I calculated the density of states near the Fermi level and Fermi velocity for 8 crystals that contain mercury with r2SCAN, using GPAW 26.7.0, and list the results below. Unlike the other columns, the mean atomic mass is fixed by the formula.

```
crystal                mean atomic mass (u)  DOS within 0.2 eV of the Fermi level (states/eV per atom)  mean Fermi velocity (×10⁵ m/s)
Li3Hg (Fm-3m)                            55                                                        0.4                            8.31
ZnHgAs (half-Heusler)                   114                                                        0.5                            7.42
Na3Hg (Fm-3m)                            67                                                        0.4                            8.12
HgCdTe2 (P4/mmm)                        142                                                        0.4                            6.20
NaHgBr2 (R-3m)                           96                                                        1.0                            1.78
HgS (rock salt)                         116                                                        0.4                            5.01
LiHg3 (Cu3Au type)                      152                                                        0.3                           11.52
ScHgGe (half-Heusler)                   106                                                        0.7                            4.49
```

I find the largest value of density of states near the Fermi level for NaHgBr2, 1.0 states/eV per atom, and the smallest for LiHg3, 0.3 states/eV per atom. Where the Fermi velocity is higher, the density of states near the Fermi level tends to be lower. The tendency does not hold for ZnHgAs and HgS. Although ZnHgAs has the higher Fermi velocity, 7.42 ×10⁵ m/s compared with 5.01 ×10⁵ m/s, its density of states near the Fermi level of 0.5 states/eV per atom is higher than the 0.4 states/eV per atom of HgS.